### Table of minimum direct gap and refractive index for crystals that contain magnesium

In the table, 7 crystals that contain magnesium are listed together with their minimum direct gap and refractive index, obtained from r2SCAN+D4 calculations performed in the unnamed code. Prior to these calculations, the structures had been relaxed using r2SCAN. The column of mean atomic mass is given for reference and follows from the formula alone.

<table>
<tr><th>crystal</th><th>structure</th><th>mean atomic mass (u)</th><th>minimum direct gap (eV)</th><th>long-wavelength refractive index</th></tr>
<tr><td>NaMgF3</td><td>Pnma</td><td>20.9</td><td>8.0</td><td>1.379</td></tr>
<tr><td>Mg5Zn2O7</td><td>C2/m</td><td>26.0</td><td>4.5</td><td>1.853</td></tr>
<tr><td>MgSiP2</td><td>I-42d</td><td>28.6</td><td>1.6</td><td>2.777</td></tr>
<tr><td>MgZnO2</td><td>P3m1</td><td>30.4</td><td>3.0</td><td>1.935</td></tr>
<tr><td>MgZn4O5</td><td>C2/m</td><td>36.6</td><td>2.4</td><td>2.084</td></tr>
<tr><td>CaMg3Se4</td><td>Cm</td><td>53.6</td><td>3.2</td><td>2.035</td></tr>
<tr><td>MgCd2Se3</td><td>Cc</td><td>81.0</td><td>1.7</td><td>2.354</td></tr>
</table>

When the crystals are compared in pairs, the one with the larger minimum direct gap usually has the lower refractive index. This does not hold for CaMg3Se4 compared with MgZnO2. With a larger minimum direct gap, 3.2 eV versus 3.0 eV, CaMg3Se4 nonetheless has a higher refractive index, 2.035 versus 1.935. Of the crystals listed, NaMgF3 has the largest minimum direct gap, 8.0 eV, and MgSiP2 has the smallest minimum direct gap, 1.6 eV.